### Calculated elastic constant C13 and bulk modulus of crystals that contain nickel

This table gives elastic constant C13 and bulk modulus for 11 crystals that contain nickel. Calculations done in the unnamed plane-wave code at the PBEsol level.

\begin{tabular}{lrrr}
\hline
crystal & structure & C13 (GPa) & bulk modulus (GPa) \\
\hline
NiAgRu2 & P4/mmm & 195 & 241.30 \\
InNiCu & I4mm & 130 & 140.84 \\
Hf2Ni3S2 & R-3m & 123 & 157.27 \\
La2AlGaNi8 & P-6m2 & 94 & 140.72 \\
In2Ni2Au & P3m1 & 74 & 128.06 \\
AlNi2 & I4/mmm & 178 & 188.65 \\
BaNiIr2 & R3m & 18 & 109.14 \\
Al3NiRu & I4mm & 112 & 170.10 \\
Ti3Ni2Mo & P4/mmm & 119 & 172.56 \\
FeNi2 & I4/mmm & 176 & 213.14 \\
ThNi2Si2 & I4/mmm & 119 & 164.73 \\
\hline
\end{tabular}

Crystals with a higher elastic constant C13 mostly have a higher bulk modulus too. Not without exceptions. Not all pairs follow. For InNiCu, elastic constant C13 is 130 GPa and bulk modulus is 140.84 GPa. For Al3NiRu, elastic constant C13 is 112 GPa and bulk modulus is 170.10 GPa. So the higher elastic constant C13 comes with the lower bulk modulus here. For elastic constant C13, NiAgRu2 is at the top with 195 GPa and BaNiIr2 at the bottom with 18 GPa.